### Table of Fermi velocity and density of states at the Fermi level for crystals that contain germanium

Here are 12 crystals that contain germanium with their Fermi velocity and density of states at the Fermi level, calculated with LDA using VASP 6.6.1.

\begin{tabular}{lrr}
\hline
crystal & mean Fermi velocity (×10⁵ m/s) & DOS at the Fermi level (states/eV per atom) \\
\hline
GePb (zinc blende) & 8.56 & 0.2 \\
GeTe (NiAs type) & 6.30 & 0.2 \\
GeSb (NiAs type) & 8.75 & 0.4 \\
ZnPtGe2 (P-3m1) & 7.83 & 0.4 \\
GeSb (rock salt) & 14.45 & 0.5 \\
GeSb (P4/mmm) & 12.27 & 0.5 \\
TiNbGe2 (Amm2) & 5.12 & 0.5 \\
Ta2GeC (P3m1) & 3.39 & 0.6 \\
Nb2GeC (P3m1) & 2.73 & 0.8 \\
HfTiGe2 (P-6m2) & 3.92 & 0.8 \\
TaGe (zinc blende) & 3.87 & 0.8 \\
ZrTiGe2 (P-6m2) & 3.49 & 0.9 \\
\hline
\end{tabular}

There is a tendency for a higher density of states at the Fermi level to come with a lower Fermi velocity. Compare GeSb (rock salt) with GeTe. The density of states at the Fermi level of GeSb (rock salt) is higher (0.5 states/eV per atom against 0.2 states/eV per atom), and still its Fermi velocity of 14.45 ×10⁵ m/s is higher than that of GeTe, which is 6.30 ×10⁵ m/s. In terms of Fermi velocity, the range runs from 2.73 ×10⁵ m/s for Nb2GeC up to 14.45 ×10⁵ m/s for GeSb (rock salt). The 3 crystals that contain antimony have a mean Fermi velocity of 11.82 ×10⁵ m/s, and the others one of 5.02 ×10⁵ m/s.